This table gives calculated band gap, maximum zone-centre phonon frequency without LO shift and minimum optical phonon frequency for 14 crystals of three elements. The calculations used PBE+D4 and were run in CP2K.

| crystal | band gap (eV) | max. phonon at Γ, no LO shift (cm⁻¹) | min. optical phonon at Γ (cm⁻¹) |
|---|---|---|---|
| ZnSiN2 (R3m) | 0.917 | 1006 | 164.06 |
| Al2PN (Pmc2_1) | 0.603 | 668 | 135.32 |
| KBiS2 (R-3m) | 1.481 | 253 | 77.76 |
| Li2CuAs (Heusler) | 0.000 | 405 | 76.04 |
| BiSbSe3 (R3m) | 0.000 | 196 | 51.40 |
| GaTlP2 (R3m) | 0.000 | 350 | 45.86 |
| KBiO2 (R-3m) | 0.899 | 395 | 41.21 |
| InAlSb2 (I-42d) | 0.578 | 313 | 39.63 |
| Cd2PCl (P3m1) | 0.000 | 295 | 30.04 |
| InAgSe2 (I-42d) | 0.000 | 206 | 17.41 |
| AlAgSe2 (I-42d) | 1.180 | 360 | 16.05 |
| Zn3CdSe4 (Amm2) | 1.019 | 239 | -42.79 |
| GaAlAs2 (P-4m2) | 1.056 | 374 | -89.43 |
| AlBP2 (P-6m2) | 0.000 | 726 | -274.59 |

The band gap does not follow the maximum zone-centre phonon frequency without LO shift in any clear way. In the table, 4 crystals contain phosphorus. Their mean band gap is 0.151 eV, compared with 0.713 eV for the rest. If a frequency below is negative, it is imaginary. In that case the structure is not stable in the form shown.